For this exercise we computed the lattice parameter c and density of 6 crystals of space group P4_2/mnm that contain oxygen with RPBE, using SIESTA 5.4.2, and collected the results in the following table. Only the mean atomic mass stands apart here, as it is obtained from the formula and not from the calculations.

\begin{tabular}{lrrr}
\hline
crystal & c (Å) & density (g/cm³) & mean atomic mass (u) \\
\hline
ZnO & 3.32 & 5.03 & 41 \\
ZrO2 & 3.29 & 5.12 & 41 \\
HfO2 & 3.25 & 8.95 & 70 \\
TiO2 & 2.99 & 4.06 & 27 \\
NbO2 & 2.93 & 5.67 & 42 \\
VO2 & 2.87 & 4.51 & 28 \\
\hline
\end{tabular}

As for the lattice parameter c, the two ends of the range are marked by ZnO with 3.32 Å and by VO2 with 2.87 Å. Knowing the lattice parameter c of a crystal here tells you little about its mean atomic mass, since the two show no clear connection. Consider the series TiO2 2.99 Å, ZrO2 3.29 Å, HfO2 3.25 Å, in which a single element is replaced by the next one down its group. The lattice parameter c goes up at some steps and down at others. With RPBE, volumes tend to come out slightly larger than measured, so the resulting densities are slightly too low.